### Density of states near the Fermi level and substitution energy of phosphorus-doped crystals

This covers 17 phosphorus-doped crystals. For each one the table gives density of states near the Fermi level and substitution energy, calculated with PBE in VASP.

```
crystal   crystal structure                                                            defect  DOS within 0.4 eV of the Fermi level (states/eV per atom)  substitution energy (eV)
NbMoCN               P6_3mc                                         P-doped, cell of 32 atoms                                                      0.299                     0.653
Si2GeC                  R3m                                         P-doped, cell of 28 atoms                                                      0.208                    -0.880
CaNi2As2             I4/mmm                                         P-doped, cell of 25 atoms                                                      0.535                    -0.504
HfTa3C4                R-3m  P-doped, +3% biaxial strain in the (111) plane, cell of 32 atoms                                                      0.321                     1.086
MoSiC2                P-4m2                                         P-doped, cell of 32 atoms                                                      0.616                    -0.725
NiAsSe                P2_13                                         P-doped, cell of 24 atoms                                                      0.487                     0.171
WB2                P6_3/mmc                                         P-doped, cell of 48 atoms                                                      0.300                     4.546
ZnSiCS                  R3m                                         P-doped, cell of 28 atoms                                                      0.230                    -1.692
YSe               rock salt                                         P-doped, cell of 32 atoms                                                      0.507                    -0.304
AlB4Sb5                 R3m                                         P-doped, cell of 30 atoms                                                      0.135                    -0.622
SiSn                   P3m1                                         P-doped, cell of 24 atoms                                                      0.211                    -0.163
Ir3WO8                 Cmmm                                         P-doped, cell of 24 atoms                                                      0.402                     1.570
TiAl3C3            P6_3/mmc                                         P-doped, cell of 42 atoms                                                      0.240                    -0.088
Si9C                  I-4m2                                         P-doped, cell of 50 atoms                                                      0.100                    -0.024
Cu3Se2S                Cmcm                                         P-doped, cell of 36 atoms                                                      0.375                     0.343
Ta3NbC4                Cmmm                                         P-doped, cell of 32 atoms                                                      0.328                     1.781
Y2C2IBr                   –                                  P-doped, sheet, cell of 24 atoms                                                      0.272                     3.141
```

Substitution energy and density of states near the Fermi level don't seem related here. Neither one tells you much about the other. P-doped WB2 has the highest substitution energy, at 4.546 eV. P-doped ZnSiCS has the lowest, at -1.692 eV. Group the crystals by whether they contain silicon. The 5 that do have a mean substitution energy of -0.697 eV. The others come to 0.981 eV. The energies are for neutral defects, with atoms exchanged with the pure elements.